# Results for films that contain oxygen: mean nearest-neighbour distance, density of states near the Fermi level and work function

This memo collects calculated mean nearest-neighbour distance, density of states near the Fermi level and work function for 7 films that contain oxygen. The calculations were run with PBE in Quantum ESPRESSO.

| crystal | crystal structure | film | mean nearest-neighbour distance (Å) | DOS within 0.2 eV of the Fermi level (states/eV per atom) | work function (eV) |
|---|---|---|---|---|---|
| RuWO4(100) | Cmmm | 6.8 Å | 1.899 | 0.67 | 5.64 |
| TiVO4(100) | Cmmm | 13.0 Å | 1.842 | 0.28 | 5.68 |
| Ti2O(10-10) | – | 10 Å, Ti at the surface | 2.081 | 1.25 | 3.61 |
| Sr2CuO3(100) | Immm | 7.1 Å | 2.077 | 0.25 | 2.62 |
| Sr2TiNbO6(100) | I4/m | 8.5 Å | 2.051 | 0.34 | 2.96 |
| Ti3SeO5(100) | – | 14 Å, Se at the surface | 1.989 | 0.33 | 5.55 |
| TiNbO4(100) | Cmmm | 6.7 Å | 1.911 | 0.49 | 4.66 |

In most cases, a larger work function goes together with a smaller mean nearest-neighbour distance. One exception: Ti2O(10-10) has a larger work function than Sr2CuO3(100) (3.61 eV against 2.62 eV), while the mean nearest-neighbour distance of Ti2O(10-10) is larger (2.081 Å against 2.077 Å). At the upper end of the work function values is TiVO4(100), with 5.68 eV. At the lower end is Sr2CuO3(100), with 2.62 eV.